Crystals of space group Fdd2: mean nearest-neighbour distance, density and band gap

Here we have 10 crystals of space group Fdd2, and the table gives their mean nearest-neighbour distance, density and band gap as we calculate them with PBEsol in VASP 6.6.1. Band gaps from PBEsol usually come out smaller than measured ones.

```
crystal   mean nearest-neighbour distance (Å)  density (g/cm³)  band gap (eV)
As2O3                                   1.799             3.70            3.5
P2Se5                                   2.168             3.85            0.5
Ta2Te2S9                                2.347             4.90            0.9
As2Se5                                  2.374             4.40            1.4
NiCu                                    2.452             9.38            0.0
Sb2Se5                                  2.467             5.07            1.0
Sr3P4                                   2.573             3.65            0.8
Ba3P4                                   2.629             4.40            0.4
TiAl4W                                  2.637             5.13            0.0
Ca2AlPd2                                2.707             4.96            0.0
```

- The mean nearest-neighbour distance runs from 1.799 Å for As2O3 up to 2.707 Å for Ca2AlPd2.
- Band gap and mean nearest-neighbour distance tend to pull in opposite directions here: a larger band gap usually comes with a smaller mean nearest-neighbour distance.
- Compare Sb2Se5 with P2Se5. With 1.0 eV against 0.5 eV, Sb2Se5 has the larger band gap, yet its mean nearest-neighbour distance of 2.467 Å comes out larger than the 2.168 Å we find for P2Se5.
- We also see it for Sr3P4 compared with NiCu: Sr3P4 has the larger band gap, 0.8 eV to 0.0 eV, while its mean nearest-neighbour distance of 2.573 Å is larger than the 2.452 Å we get for NiCu.
- The mean nearest-neighbour distance increases all the way along this series, where only one element moves down its group: P2Se5 2.168 Å, As2Se5 2.374 Å, Sb2Se5 2.467 Å.